# Comparison of point defects in crystals that contain germanium by distance to the site's neighbours and change in volume per atom

The table below lists the distance to the site's neighbours and change in volume per atom of 17 point defects in crystals that contain germanium. All values were calculated with PET-MAD-S 1.6 in UPET 0.3.1.

| crystal | crystal structure | defect | mean distance to neighbours (Å) | change in volume (%) |
|---|---|---|---|---|
| GeSn | R-3m | 12.5% P | 2.62 | -0.2 |
| Si7Ge3 | Cm | 16.7% In | 2.56 | 2.4 |
| Ge | diamond | 3.12% B | 2.14 | -3.5 |
| Si3Ge4Sn | Amm2 | Al-doped, −2% biaxial strain in the (001) plane, cell of 32 atoms | 2.42 | -0.7 |
| Ge4Te3S | Cm | 12.5% Ga | 2.60 | -0.9 |
| RhGe | P2_13 | Sb-doped, cell of 32 atoms | 2.92 | 1.4 |
| SiGe | zinc blende | Al-doped, cell of 32 atoms | 2.44 | 0.7 |
| Ge2Sn3 | Cm | 8.33% Si | 2.90 | 0.1 |
| SiGe6Sn5 | P31m | C-doped, cell of 36 atoms | 2.23 | -3.4 |
| Ti3GeC2 | P6_3/mmc | 25% Sn | 3.04 | 2.0 |
| Si2Ge3Sn | P3m1 | 16.7% Sb | 2.72 | 5.5 |
| Si3Ge2C | P3m1 | P-doped, cell of 24 atoms | 2.27 | -1.7 |
| SiGe5Sn4 | Imm2 | 12.5% Sb | 2.66 | 0.8 |
| Si2GeC | Cm | 8.33% Ga | 2.07 | 0.6 |
| Mg2Ge | antifluorite | Sn-doped, cell of 48 atoms | 2.85 | 1.2 |
| Ge3Sn | P-4m2 | 16.7% Al | 2.51 | -0.3 |
| Sr2Al2GaGe | Pmm2 | Zn-doped, cell of 24 atoms | 2.46 | 0.0 |

As a rough rule in this set, the larger the distance to the site's neighbours, the larger the change in volume per atom, with some pairs breaking the pattern. A case that breaks the pattern is Ge4Te3S with 12.5% Ga. Its distance to the site's neighbours of 2.60 Å is larger than the 2.07 Å of Si2GeC with 8.33% Ga, and yet its change in volume per atom, at -0.9 %, is smaller than the 0.6 % of Si2GeC with 8.33% Ga. Ge2Sn3 with 8.33% Si is another exception. Its distance to the site's neighbours is larger than that of Si7Ge3 with 16.7% In (2.90 Å against 2.56 Å), yet its change in volume per atom, at 0.1 %, is smaller than the 2.4 % of Si7Ge3 with 16.7% In. If you separate out the 8 crystals that contain silicon, their mean distance to the site's neighbours comes to 2.42 Å. The remaining crystals have a mean of 2.67 Å. The largest distance to the site's neighbours in the table belongs to Ti3GeC2 with 25% Sn, at 3.04 Å. At the other end, Si2GeC with 8.33% Ga has the smallest distance to the site's neighbours, at 2.07 Å.